**Screening of films that contain antimony by electron affinity and ionisation energy**

Using SIESTA with LDA, we computed the electron affinity and ionisation energy for a set of 10 films that contain antimony, listed in the table that follows. We took structures that had already been relaxed with PBE.

| crystal | crystal structure | film | electron affinity (eV) | ionisation energy (eV) |
|---|---|---|---|---|
| AlGaSbP(11-20) | R3m | 6.2 Å | 4.948 | 5.106 |
| Ga2InSbAs2(11-20) | P3m1 | 6.4 Å | 4.654 | 4.986 |
| Bi2Sb2Te5Se(010) | Cm | 6.4 Å | 4.537 | 4.946 |
| GaIn2SbAs2(11-20) | P3m1 | 8.8 Å | 4.191 | 4.953 |
| Al3GaSb4(11-20) | R3m | 8.8 Å | 4.083 | 4.854 |
| Al2GaSb3(11-20) | P3m1 | 8.8 Å | 4.062 | 4.833 |
| AlIn2Sb3(100) | I-4m2 | 4.6 Å | 3.872 | 4.964 |
| Ga3SbAsP(11-20) | P3m1 | 4.1 Å | 3.828 | 5.289 |
| InSb(11-20) | wurtzite | 4.7 Å | 3.697 | 5.119 |
| SrTiNi2Sb2(11-20) | R3m | 6.5 Å | 3.574 | 3.695 |

The ionisation energy spans from 3.695 eV for SrTiNi2Sb2(11-20) up to 5.289 eV for Ga3SbAsP(11-20). The electron affinity does not follow the ionisation energy in any obvious way here. Close in ionisation energy (5.106 eV and 5.119 eV), AlGaSbP(11-20) and InSb(11-20) still end up well apart in electron affinity (4.948 eV and 3.697 eV).